## Crystals with the Heusler structure, calculated density of states near the Fermi level and lattice parameter a

Quantum ESPRESSO calculations with PBEsol gave the density of states near the Fermi level and lattice parameter a of the 19 crystals with the Heusler structure tabulated below.

| crystal | DOS within 0.2 eV of the Fermi level (states/eV per atom) | a (Å) |
|---|---|---|
| LiAl2Cu | 0.217 | 5.973 |
| LiZn2Ag | 0.253 | 6.126 |
| LiIr2Sn | 0.268 | 6.137 |
| LiAlCu2 | 0.272 | 5.798 |
| MgAg2Au | 0.290 | 6.480 |
| Li2CuSb | 0.322 | 6.235 |
| LiGa2Ru | 0.405 | 5.981 |
| ScNi2Sb | 0.478 | 6.171 |
| ScGaPd2 | 0.483 | 6.291 |
| Ni2AuSn | 0.522 | 6.102 |
| InNi2Sb | 0.527 | 6.300 |
| LiNi2Ge | 0.622 | 5.597 |
| ZnCo2Ge | 0.650 | 5.648 |
| MnNi2Si | 0.679 | 5.619 |
| Ti2IrMo | 0.794 | 6.173 |
| Al2NiW | 0.803 | 6.004 |
| TiInNi2 | 0.860 | 6.029 |
| La2MgTl | 0.972 | 7.814 |
| AlNiRu2 | 1.120 | 5.861 |

Knowing the lattice parameter a says little here about the density of states near the Fermi level. LiAlCu2 and AlNiRu2 have nearly the same lattice parameter a (5.798 Å and 5.861 Å) but clearly different density of states near the Fermi level (0.272 states/eV per atom and 1.120 states/eV per atom).